Table of density of states near the Fermi level, surface energy and net spin moment per atom for films with (10-10) faces

Using GPAW and PBEsol, we obtained the density of states near the Fermi level, surface energy and net spin moment per atom of 6 films with (10-10) faces, listed in the table that follows.

| crystal | crystal structure | film | DOS within 0.2 eV of the Fermi level (states/eV per atom) | surface energy (J/m²) | net moment per atom (μB) |
|---|---|---|---|---|---|
| Co2Rh(10-10) | P-3m1 | 8.9 Å | 1.3 | 2.89 | 1.2 |
| FeNi(10-10) | R-3m | 3.6 Å | 1.2 | 2.66 | 1.8 |
| FeGe(10-10) | P6/mmm | 14.1 Å | 0.7 | 1.80 | 0.7 |
| CrPtSb2(10-10) | P-3m1 | 10.7 Å | 0.5 | 0.84 | 0.8 |
| FeSe(10-10) | NiAs type | 12.9 Å | 1.1 | 0.81 | 1.0 |
| K2RhF6(10-10) | P-3m1 | 9.9 Å | 0.8 | 0.20 | 0.1 |

Crystals with a larger net spin moment per atom mostly show a higher surface energy too, although not every pair need follow this. The trend does not hold for FeSe(10-10) and FeGe(10-10). Although the net spin moment per atom of FeSe(10-10) is larger (1.0 μB versus 0.7 μB), its surface energy (0.81 J/m²) is lower than that of FeGe(10-10) (1.80 J/m²). The surface energy is highest for Co2Rh(10-10) (2.89 J/m²) and lowest for K2RhF6(10-10) (0.20 J/m²).